## A table of mean nearest-neighbour distance and density for crystals of three elements

For 11 crystals of three elements I computed the mean nearest-neighbour distance and density with MACE-MPA-0 in MACE 0.3.16. The table gives the results. Unlike the other columns, the mean atomic mass follows directly from the formula.

| crystal | mean nearest-neighbour distance (Å) | density (g/cm³) | mean atomic mass (u) |
|---|---|---|---|
| HfTiO4 (P4/mmm) | 2.13 | 7.9 | 48 |
| ZrAgGe (I4/mmm) | 2.77 | 8.0 | 91 |
| Ni3PdGe4 (P2_1/m) | 2.40 | 8.2 | 72 |
| Zr2N2O (Cc) | 2.08 | 5.7 | 45 |
| HfSiC2 (P6_3mc) | 1.99 | 7.1 | 58 |
| Ti3Nb5N8 (P2/m) | 2.14 | 7.2 | 45 |
| CaMgO2 (Ama2) | 2.06 | 2.6 | 24 |
| Al2NiPt (Pmmm) | 2.55 | 9.6 | 77 |
| TmNi2Si2 (I4/mmm) | 2.45 | 7.7 | 68 |
| AlTlH4 (I-4m2) | 1.83 | 4.3 | 39 |
| HfMoN2 (Pmmn) | 2.18 | 11.5 | 76 |

The density ranges from 2.6 g/cm³ for CaMgO2 to 11.5 g/cm³ for HfMoN2. As a tendency, I see a higher mean atomic mass in the crystals whose density is higher. Compared with ZrAgGe, HfMoN2 has a higher density (11.5 g/cm³ against 8.0 g/cm³) and still a mean atomic mass that is lower (76 u against 91 u). The lower density of ZrAgGe comes from the room its atoms occupy. Its volume per atom is 18.685 Å³, compared with 10.950 Å³ for HfMoN2, and this outweighs its heavier atoms. The 3 crystals that contain oxygen have a mean density of 5.4 g/cm³, the others one of 8.0 g/cm³. The density hardly separates HfTiO4 (7.9 g/cm³) from ZrAgGe (8.0 g/cm³), but the mean atomic mass does, at 48 u and 91 u.